### Ionisation energy, effective electron mass and band gap of sheets that contain selenium

The table lists the ionisation energy, effective electron mass and band gap of 10 sheets that contain selenium. All values were calculated with r2SCAN in VASP. The structures used here come from an earlier relaxation with PBE+D3(BJ).

```
crystal	form	ionisation energy (eV)	electron mass (mₑ)	band gap (eV)
ZrSe2	2 layers	5.83	0.38	0.58
GeSn2Se6	2 layers	6.11	0.30	0.61
SnSe2	4 layers	6.17	0.33	0.85
Zr2Hf2Se3S5	single layer	6.19	0.40	0.93
Bi2Sb4Te6Se3	single layer	5.23	0.12	1.00
WMoSe4	3 layers	5.10	0.69	1.08
BiSb3Te2Se4	single layer	5.73	0.12	1.16
MoSe2	2 layers	5.25	0.68	1.23
As2Se3	3 layers	5.26	0.73	1.26
MgIn2Se4	single layer	5.60	0.19	1.27
```

The ionisation energy of Bi2Sb4Te6Se3 is 5.23 eV, close to the 5.26 eV of As2Se3. The effective electron mass, however, is 0.12 mₑ for Bi2Sb4Te6Se3 and 0.73 mₑ for As2Se3. Sort the crystals by ionisation energy. The effective electron mass then rises and falls without a clear trend.